## Results for crystals of three elements: degree of spin polarisation near the Fermi level and maximum atomic spin moment

The table lists 13 crystals of three elements with their degree of spin polarisation near the Fermi level and maximum atomic spin moment. We calculated these values with LDA, using FLEUR. We used structures relaxed previously with PBE.

| crystal | degree of spin polarisation (%) | max. spin moment of an atom (μB) |
|---|---|---|
| LaCeH6 (R-3m) | 98.5 | 0.932 |
| NdSn2Pb (P4/mmm) | 86.7 | 3.376 |
| Fe2CoNi (P4/mmm) | 76.2 | 2.654 |
| FeNi4Pt2 (R-3m) | 69.7 | 2.800 |
| MgCo4Ge (P-6m2) | 59.2 | 1.218 |
| Fe2Ni3Pt3 (P-4m2) | 56.0 | 2.985 |
| Mn6InSn (P-6m2) | 48.7 | 1.400 |
| MnCoNi6 (C2/m) | 47.9 | 2.949 |
| HfMoSe4 (P4/mmm) | 47.4 | 1.321 |
| Fe2NiPt (P2/m) | 44.2 | 2.752 |
| Nb2CrN3 (Immm) | 35.3 | 2.200 |
| Ta2CrN3 (Immm) | 33.7 | 2.178 |
| Cr3Fe3Sn2 (P-6m2) | 1.0 | 1.995 |

At 98.5 %, LaCeH6 shows the highest degree of spin polarisation near the Fermi level of the set. Cr3Fe3Sn2 shows the lowest, with 1.0 %. The table gives no clear link between the maximum atomic spin moment and the degree of spin polarisation near the Fermi level. The 3 crystals that contain chromium have a mean degree of spin polarisation near the Fermi level of 23.3 %. The remaining crystals average 63.5 %.